## Table of band gap and ionisation energy for films that contain aluminium

The table lists the band gap and ionisation energy of 13 films that contain aluminium, calculated with PBEsol+D3 in SIESTA 5.4.2. The crystal structures were relaxed beforehand with a different method, PBE.

```json
[
  {"crystal": "Al2InSb3(11-20)", "crystal structure": "P3m1", "film": "6.7 Å", "band gap (eV)": 0.2, "ionisation energy (eV)": 4.75},
  {"crystal": "AlGa2SbAs2(010)", "crystal structure": "Cm", "film": "6.3 Å", "band gap (eV)": 0.2, "ionisation energy (eV)": 4.92},
  {"crystal": "AlGa2AsP2(11-20)", "crystal structure": "P3m1", "film": "5.9 Å", "band gap (eV)": 0.4, "ionisation energy (eV)": 5.35},
  {"crystal": "AlSb(110)", "crystal structure": "zinc blende", "film": "13.2 Å", "band gap (eV)": 0.7, "ionisation energy (eV)": 4.71},
  {"crystal": "AlIn2P3(11-20)", "crystal structure": "P3m1", "film": "6.2 Å", "band gap (eV)": 0.7, "ionisation energy (eV)": 5.38},
  {"crystal": "AlAs(110)", "crystal structure": "zinc blende", "film": "10.1 Å", "band gap (eV)": 0.8, "ionisation energy (eV)": 5.27},
  {"crystal": "InAlN2(11-20)", "crystal structure": "R3m", "film": "6.7 Å", "band gap (eV)": 1.0, "ionisation energy (eV)": 5.25},
  {"crystal": "AlIn2As2P(11-20)", "crystal structure": "P3m1", "film": "8.4 Å", "band gap (eV)": 1.3, "ionisation energy (eV)": 5.15},
  {"crystal": "AlN(110)", "crystal structure": "zinc blende", "film": "4.7 Å", "band gap (eV)": 1.6, "ionisation energy (eV)": 5.23},
  {"crystal": "AlGaO3(11-20)", "crystal structure": "R3c", "film": "4.9 Å", "band gap (eV)": 1.9, "ionisation energy (eV)": 6.80},
  {"crystal": "AlInAsP(11-20)", "crystal structure": "R3m", "film": "4.1 Å", "band gap (eV)": 2.0, "ionisation energy (eV)": 5.50},
  {"crystal": "LaAlO3(100)", "crystal structure": "I4/mcm", "film": "10.8 Å", "band gap (eV)": 3.7, "ionisation energy (eV)": 6.16},
  {"crystal": "Al2O3(100)", "crystal structure": "C2/m", "film": "5.8 Å", "band gap (eV)": 4.0, "ionisation energy (eV)": 7.12}
]
```

A mean band gap of 3.2 eV holds for the 3 crystals that contain oxygen, and a mean of 0.9 eV for all others. Crystals with a larger band gap mostly have a higher ionisation energy as well, though not without exception. Against this tendency, AlIn2As2P(11-20) combines a larger band gap than AlGa2AsP2(11-20) (1.3 eV against 0.4 eV) with an ionisation energy that is lower (5.15 eV against 5.35 eV). Likewise, AlN(110) has a larger band gap than AlIn2P3(11-20), with 1.6 eV against 0.7 eV, and yet the ionisation energy of AlN(110), at 5.23 eV, is lower than the value of 5.38 eV for AlIn2P3(11-20).